Crystals that contain calcium: densities of states near the Fermi level

Calculations with revPBE in SIESTA gave the densities of states near the Fermi level listed here. The table holds 7 crystals that contain calcium. The structures used here come from an earlier relaxation with PBE. Unlike the other columns, the mean atomic mass is not computed. The formula gives it.

| crystal | structure | DOS within 0.2 eV of the Fermi level (states/eV per atom) | mean atomic mass (u) |
|---|---|---|---|
| CaPd2As2 | I4/mmm | 0.4 | 80.6 |
| CaAl2SiPb | P3m1 | 0.3 | 65.9 |
| Ba2CaOsO6 | Fm-3m | 0.5 | 60.1 |
| CaGa2 | P6_3/mmc | 0.1 | 59.8 |
| BaCaGa4P4 | P-3m1 | 0.0 | 58.0 |
| CaCo2P2 | I4/mmm | 0.5 | 44.0 |
| SrCaNb2O6 | P4/mmm | 0.3 | 41.0 |

Density of states near the Fermi level does not tell us much about mean atomic mass here. There is no clear pattern.